A table of Fermi velocity and volume per atom for crystals that contain aluminium

The table below gives the Fermi velocity and volume per atom for 12 crystals that contain aluminium. All numbers come from LDA calculations run in VASP 6.6.1.

| crystal | structure | mean Fermi velocity (×10⁵ m/s) | volume per atom (Å³) |
|---|---|---|---|
| Li2AlAg | F-43m | 10.1 | 14.54 |
| TaAlCoPt | P4mm | 3.6 | 13.42 |
| AlCoTeSe | P3m1 | 4.5 | 17.97 |
| ZrAl3 | Cu3Au type | 7.2 | 16.54 |
| AlAs | NiAs type | 6.7 | 17.75 |
| AlMo2 | fluorite | 3.5 | 16.86 |
| LiAl2Pd | Heusler | 10.8 | 13.48 |
| TaAl2Ni | I-4m2 | 3.2 | 14.07 |
| AlNi2W | Heusler | 4.1 | 12.21 |
| AlCuPt2 | P4/mmm | 6.1 | 13.38 |
| BeAl | CsCl type | 13.6 | 11.85 |
| ZnAl2 | CdI2 type | 12.9 | 15.23 |

The volume per atom does not show a clear connection to the Fermi velocity here. AlCoTeSe has a volume per atom of 17.97 Å³. This is the largest volume per atom in the table. BeAl has the smallest volume per atom, at 11.85 Å³. LiAl2Pd has a volume per atom of 13.48 Å³, and AlCuPt2 has 13.38 Å³. These are nearly the same. Their values of Fermi velocity, 10.8 ×10⁵ m/s and 6.1 ×10⁵ m/s, are clearly different.